# Mean nearest-neighbour distance and lattice parameter c of crystals of space group Pmn2_1 that contain oxygen

For 11 crystals of space group Pmn2_1 that contain oxygen, we calculated mean nearest-neighbour distance and lattice parameter c with rigid-ion Morse in LAMMPS. The results are in the table.

\begin{tabular}{lrr}
\hline
crystal & mean nearest-neighbour distance (Å) & c (Å) \\
\hline
SnSiO4 & 1.8333 & 4.4475 \\
SiGeO4 & 1.8338 & 4.3371 \\
ZrSiO4 & 1.8356 & 4.4846 \\
TiSiO4 & 1.8358 & 4.3897 \\
TiGeO4 & 1.9096 & 4.4965 \\
GeSnO4 & 1.9249 & 4.5714 \\
ZrGeO4 & 1.9352 & 4.6097 \\
MgZn3O4 & 1.9636 & 5.0962 \\
TiSnO4 & 1.9779 & 4.6558 \\
ZrSnO4 & 2.0602 & 4.8098 \\
BaSrZr2O6 & 2.2315 & 5.8997 \\
\hline
\end{tabular}

Crystals with a larger lattice parameter c mostly have a larger mean nearest-neighbour distance as well. The trend fails for SnSiO4 and SiGeO4. SnSiO4 has the larger lattice parameter c of the two, 4.4475 Å against 4.3371 Å. Still, its mean nearest-neighbour distance is smaller, at 1.8333 Å against 1.8338 Å. The mean nearest-neighbour distance goes up with each step down the group. The values are TiSiO4 1.8358 Å, TiGeO4 1.9096 Å, TiSnO4 1.9779 Å.